This table brings together the minimum optical phonon frequency, bulk modulus and maximum zone-centre phonon frequency without LO shift of 10 crystals that contain tantalum. The numbers come from calculations with LDA in the unnamed code.

| crystal | structure | min. optical phonon at Γ (cm⁻¹) | bulk modulus (GPa) | max. phonon at Γ, no LO shift (cm⁻¹) |
|---|---|---|---|---|
| TaGeC2 | P6_3mc | 49 | 188 | 652.69 |
| KNaTaNbO6 | R3 | 52 | 139 | 942.72 |
| LuTaO4 | Pc | 91 | 172 | 827.32 |
| Ta2Nb4C3 | C2/m | 114 | 256 | 659.38 |
| TiTaNbC3 | P3m1 | 121 | 322 | 674.39 |
| Ta2AsP | Imm2 | 133 | 213 | 390.63 |
| HfTa2C3 | Immm | 134 | 328 | 662.77 |
| YTaC2 | R-3m | 148 | 236 | 688.49 |
| TaNbN2 | Imm2 | 240 | 368 | 602.15 |
| TaC | WC type | 513 | 324 | 534.64 |

At the top of the range, the bulk modulus of TaNbN2 is highest, at 368 GPa. At the bottom sits KNaTaNbO6, with 139 GPa. Crystals with a higher bulk modulus mostly have a higher minimum optical phonon frequency as well, though the trend is not strict.

An exception to this trend shows up with Ta2Nb4C3 and Ta2AsP. Although Ta2Nb4C3 has the higher bulk modulus of the two (256 GPa against 213 GPa), its minimum optical phonon frequency is lower, at 114 cm⁻¹ against 133 cm⁻¹. TiTaNbC3 does not follow the tendency either. Its bulk modulus of 322 GPa is higher than the 236 GPa of YTaC2, while its minimum optical phonon frequency of 121 cm⁻¹ is lower than that of YTaC2, which is 148 cm⁻¹. A nearly equal bulk modulus, 322 GPa for TiTaNbC3 and 324 GPa for TaC, does not mean a similar minimum optical phonon frequency: here it is 121 cm⁻¹ against 513 cm⁻¹.